The table lists the volume per atom and density of 15 crystals of space group Cm, calculated with SevenNet-l3i5 in SevenNet. The mean atomic mass in the table follows from the formula and is not a calculated result.

```json
[
  {"crystal": "MgZn2CdTe4", "volume per atom (Å³)": 32.5, "density (g/cm³)": 4.98, "mean atomic mass (u)": 97},
  {"crystal": "Ga2In2SbAs3", "volume per atom (Å³)": 28.1, "density (g/cm³)": 5.28, "mean atomic mass (u)": 89},
  {"crystal": "BaAg2GeSe3S", "volume per atom (Å³)": 27.0, "density (g/cm³)": 5.34, "mean atomic mass (u)": 87},
  {"crystal": "Cd3HgS4", "volume per atom (Å³)": 26.5, "density (g/cm³)": 5.22, "mean atomic mass (u)": 83},
  {"crystal": "Al4InSb5", "volume per atom (Å³)": 31.4, "density (g/cm³)": 4.40, "mean atomic mass (u)": 83},
  {"crystal": "AlGaIn2As4", "volume per atom (Å³)": 26.6, "density (g/cm³)": 4.89, "mean atomic mass (u)": 78},
  {"crystal": "ZrCu", "volume per atom (Å³)": 17.6, "density (g/cm³)": 7.29, "mean atomic mass (u)": 77},
  {"crystal": "Ga4In2As5P", "volume per atom (Å³)": 25.1, "density (g/cm³)": 5.04, "mean atomic mass (u)": 76},
  {"crystal": "Al3GaIn2As6", "volume per atom (Å³)": 25.6, "density (g/cm³)": 4.49, "mean atomic mass (u)": 69},
  {"crystal": "ScIn3N4", "volume per atom (Å³)": 15.7, "density (g/cm³)": 5.89, "mean atomic mass (u)": 56},
  {"crystal": "AlGa5AsN5", "volume per atom (Å³)": 13.1, "density (g/cm³)": 5.49, "mean atomic mass (u)": 43},
  {"crystal": "Y2TaPO8", "volume per atom (Å³)": 11.9, "density (g/cm³)": 6.03, "mean atomic mass (u)": 43},
  {"crystal": "MgZn2CdO4", "volume per atom (Å³)": 13.4, "density (g/cm³)": 5.12, "mean atomic mass (u)": 41},
  {"crystal": "ZrHfSi2O8", "volume per atom (Å³)": 12.0, "density (g/cm³)": 5.24, "mean atomic mass (u)": 38},
  {"crystal": "MgGeO3", "volume per atom (Å³)": 11.3, "density (g/cm³)": 4.26, "mean atomic mass (u)": 29}
]
```

MgZn2CdTe4 has the largest volume per atom in the table, at 32.5 Å³, and MgGeO3 the smallest, at 11.3 Å³. Crystals with a higher mean atomic mass mostly have a larger volume per atom as well. ZrCu departs from this tendency: its mean atomic mass is higher than that of Al3GaIn2As6 (77 u against 69 u), yet its volume per atom is smaller (17.6 Å³ against 25.6 Å³). For AlGaIn2As4 and ZrCu, the volume per atom differs clearly (26.6 Å³ and 17.6 Å³), although the mean atomic mass is nearly the same (78 u and 77 u). The 4 crystals that contain oxygen have a mean volume per atom of 12.2 Å³, the others a mean of 24.5 Å³.

These results do not establish that every crystal listed can be synthesised. Some are known only as calculated structures.